Crystals that contain calcium: mean nearest-neighbour distance and minimum direct gap

The table below lists the mean nearest-neighbour distance and minimum direct gap of 12 crystals that contain calcium, calculated with MS2 in GPAW 26.7.0.

```
crystal,mean nearest-neighbour distance (Å),minimum direct gap (eV)
CaF2 (fluorite),2.36,7.862
KCaF3 (cubic perovskite),2.40,6.838
CaO (rock salt),2.40,4.430
CaHfO3 (cubic perovskite),2.21,4.337
CaSe (rock salt),2.97,3.455
CaTe (rock salt),3.19,3.001
CaTiO3 (cubic perovskite),2.09,2.808
CaHfN2 (P4/nmm),2.12,1.930
CaTiSO2 (P4/mmm),2.20,1.644
Ca3SiO (Pm-3m),2.55,0.345
Ca3GeO (Pm-3m),2.56,0.251
CaMgAsCl (Pmm2),2.64,0.151
```

CaTe shows the largest mean nearest-neighbour distance in the table (3.19 Å), while the smallest belongs to CaTiO3 (2.09 Å). For the crystals listed, the minimum direct gap and the mean nearest-neighbour distance appear to be unrelated in any clear way.